Crystals that contain nitrogen, calculated volume per atom, minimum direct gap, static permittivity and minimum optical phonon frequency

We calculated volume per atom, minimum direct gap, static permittivity and minimum optical phonon frequency for 18 crystals that contain nitrogen with PBEsol, using VASP. The table gives the results.

```
crystal              volume per atom (Å³)  minimum direct gap (eV)  static relative permittivity  min. optical phonon at Γ (cm⁻¹)
Sc5AlN6 (R32)                        12.7                      1.6                           111                             54.6
Sc2AlInN4 (P2/m)                     10.9                      1.4                            51                            147.8
Y2InN3 (Immm)                        13.8                      1.6                            46                            103.2
Zr3Ge3N8 (R-3m)                      11.8                      1.5                            33                             91.6
HfNF (half-Heusler)                  11.1                      4.1                            28                            256.7
ScBN2 (R3m)                           9.8                      2.6                            22                            165.0
Si2GeN4 (Imma)                        8.8                      1.8                            14                            171.0
GaInB2N4 (Cm)                         9.3                      1.9                            14                            111.4
ScAl2BN4 (P-42m)                     10.1                      2.6                            13                            258.9
ScInN2 (Pmn2_1)                      14.8                      1.6                            12                             98.2
YAl2GaN4 (Cm)                        12.4                      2.7                            11                            121.7
Sc2Al3InN6 (P31m)                    12.5                      2.9                            11                            155.9
AlGaB2N4 (Cm)                         8.3                      3.9                            10                            188.5
Al4InN5 (R3m)                        11.4                      1.3                             9                             78.7
Al5InN6 (R3)                         11.2                      2.9                             9                            154.0
Al2GaN3 (I-4m2)                      10.8                      3.2                             9                            210.6
MgSiN2 (I-42d)                       10.6                      3.6                             9                            292.0
NaCNO (R3m)                          14.2                      4.6                             4                            116.8
```

The minimum optical phonon frequency and the minimum direct gap largely follow each other: a higher minimum optical phonon frequency usually comes with a larger minimum direct gap. ScAl2BN4 departs from this. Its minimum optical phonon frequency is higher than that of NaCNO (258.9 cm⁻¹ against 116.8 cm⁻¹), yet its minimum direct gap is smaller (2.6 eV against 4.6 eV).

MgSiN2 has the highest minimum optical phonon frequency in the table, 292.0 cm⁻¹. The lowest minimum optical phonon frequency, 54.6 cm⁻¹, belongs to Sc5AlN6. HfNF and ScAl2BN4 have nearly the same minimum optical phonon frequency (256.7 cm⁻¹ and 258.9 cm⁻¹) but clearly different minimum direct gap (4.1 eV and 2.6 eV).